Table of elastic constants C33 for crystals of space group P3m1

The table covers 9 crystals of space group P3m1. Their elastic constants C33 were obtained from calculations with r2SCAN+D3(BJ)-ATM in the unnamed code. Mean atomic masses are taken from the chemical formula, not calculated.

```
crystal    C33 (GPa)  mean atomic mass (u)
GaBPN          463.1                  31.4
InBPN          388.4                  42.7
ZnSiN2         420.1                  30.4
SnSeS           25.3                  76.6
AlBPN          412.2                  20.7
In4TeSeS2       28.8                  91.2
MgZnSeS        106.6                  50.2
MgSiN2         345.3                  20.1
MgCdSeS         89.1                  61.9
```

Across the table, the elastic constant C33 largely falls as the mean atomic mass rises. GaBPN has a higher mean atomic mass than MgSiN2, 31.4 u against 20.1 u, but a higher elastic constant C33, 463.1 GPa against 345.3 GPa. This runs against the trend.